The following table covers 17 crystals of three elements. The formation energy, band gap, density and volume per atom given there were calculated in SIESTA with PBE+D3.

| crystal | formation energy (eV/atom) | band gap (eV) | density (g/cm³) | volume per atom (Å³) |
|---|---|---|---|---|
| NaHO (Pbcm) | -1.466 | 3.49 | 2.319 | 9.5 |
| Mg2SiO4 (Pnma) | -2.969 | 4.64 | 3.141 | 10.6 |
| CaAs2O6 (P-31m) | -1.663 | 2.87 | 4.368 | 12.1 |
| Ag3AsO3 (R3c) | -0.511 | 1.89 | 7.307 | 14.5 |
| MgCd2O3 (Cm) | -1.692 | 0.49 | 5.446 | 15.1 |
| Mg5ZnS6 (P4/mmm) | -1.520 | 1.41 | 2.988 | 17.6 |
| Al5P4N (Imm2) | -0.713 | 0.56 | 2.481 | 18.3 |
| Ag2BrF (P4/nmm) | -0.789 | 0.59 | 6.479 | 20.2 |
| Cs2GeF6 (Fm-3m) | -2.934 | 5.91 | 4.077 | 20.5 |
| Al7InP8 (R3m) | -0.578 | 1.01 | 2.670 | 21.4 |
| Al2AsP (R3m) | -0.565 | 1.41 | 3.002 | 22.1 |
| CsKF2 (P4/mmm) | -2.922 | 5.05 | 3.607 | 24.2 |
| Al5SbAs4 (Cm) | -0.418 | 1.19 | 3.754 | 24.6 |
| KLi3Br4 (Pm-3m) | -1.893 | 4.30 | 3.119 | 25.3 |
| Hg6PbSe7 (R3m) | -0.292 | 0.00 | 7.383 | 31.5 |
| SbSeI (Pnma) | -0.534 | 1.28 | 5.562 | 32.6 |
| ZnPbTe2 (P3m1) | -0.219 | 0.53 | 5.924 | 37.0 |

Crystals with a higher formation energy tend, on the whole, to have a smaller band gap. For Ag3AsO3 and MgCd2O3 the tendency is reversed. The formation energy is -0.511 eV/atom for Ag3AsO3 and -1.692 eV/atom for MgCd2O3, while the band gap is 1.89 eV and 0.49 eV, so that the band gap of Ag3AsO3 is larger despite its higher formation energy.